This table collects calculated density of states near the Fermi level and work function for 15 films with (10-10) faces. The method throughout is PW91, and the program is GPAW 26.7.0. Before these calculations, the structures had been relaxed with another method, PBE.

```
crystal              crystal structure                     film  DOS within 0.2 eV of the Fermi level (states/eV per atom)  work function (eV)
Pd(10-10)                            –  14 Å, Pd at the surface                                                        2.1                5.25
AgPd5(10-10)                         –  14 Å, Ag at the surface                                                        1.9                4.79
Ti2O(10-10)                          –  10 Å, Ti at the surface                                                        1.2                3.57
Hf(10-10)                          hcp                   16.6 Å                                                        1.1                3.93
Ti3AgO2(10-10)                       –  10 Å, Ag at the surface                                                        0.7                3.67
CuAuSn2(10-10)                       –   8 Å, Sn at the surface                                                        0.6                4.26
VMoN2(10-10)                     P-3m1                    9.7 Å                                                        0.5                4.39
Ti3GeO2(10-10)                       –  10 Å, Ge at the surface                                                        0.5                4.45
Mn3Zn3Te4S2(10-10)                   –   11 Å, S at the surface                                                        0.5                5.23
MnZnTe2(10-10)                       –  11 Å, Te at the surface                                                        0.4                4.85
Ti3CoO2(10-10)                       –  10 Å, Co at the surface                                                        0.4                3.74
CuAuSnSb(10-10)                      –   8 Å, Sb at the surface                                                        0.4                4.85
InCuAuSn(10-10)                      –   8 Å, In at the surface                                                        0.4                3.98
CuAgAuSn(10-10)                      –   8 Å, Ag at the surface                                                        0.3                4.34
Mn3Zn3Te4Se2(10-10)                  –  11 Å, Se at the surface                                                        0.3                5.01
```

In this table the density of states near the Fermi level and the work function show no clear relation to each other. The largest work function in the table belongs to Pd(10-10) (5.25 eV). The smallest work function belongs to Ti2O(10-10) (3.57 eV).